**Shear modulus, formation energy, bulk modulus and density of crystals of space group C2**

Here are the shear modulus, formation energy, bulk modulus and density I got for 12 crystals of space group C2. All values were calculated in UPET with PET-OMat-S+D3(BJ).

```
crystal	shear modulus (GPa)	formation energy (eV/atom)	bulk modulus (GPa)	density (g/cm³)
YScN2	134.71	-1.98	175.65	5.24
Al3GaRu2	95.89	-0.62	176.80	7.14
AlGa3Ru2	87.05	-0.48	172.32	8.75
TaNbBi2	41.08	0.46	126.91	12.78
Cd2Ge2AsP3	33.53	-0.06	66.53	4.86
In5Sb2As3	22.17	-0.11	48.53	5.58
Al3GaCd2Se8	20.66	-0.73	38.43	4.71
Mg2Ge2Sb3As	18.89	-0.04	44.62	4.49
ZnCdAs2S6	17.56	-0.30	31.48	3.98
TeSe11	14.72	0.00	25.83	5.36
Al3GaAg4Te4Se4	13.44	-0.37	50.27	5.39
AlGa3Ag4Te4Se4	13.00	-0.32	49.52	5.68
```

The shear modulus ranged from 13.00 GPa for AlGa3Ag4Te4Se4 up to 134.71 GPa for YScN2. There was a general tendency for a higher shear modulus to go with a higher bulk modulus. One exception was Al3GaCd2Se8: its shear modulus was higher than that of Al3GaAg4Te4Se4 (20.66 GPa against 13.44 GPa), yet its bulk modulus was lower (38.43 GPa against 50.27 GPa). ZnCdAs2S6 and AlGa3Ag4Te4Se4 broke the trend as well: ZnCdAs2S6 had the higher shear modulus (17.56 GPa against 13.00 GPa), yet its bulk modulus was lower than that of AlGa3Ag4Te4Se4 (31.48 GPa against 49.52 GPa).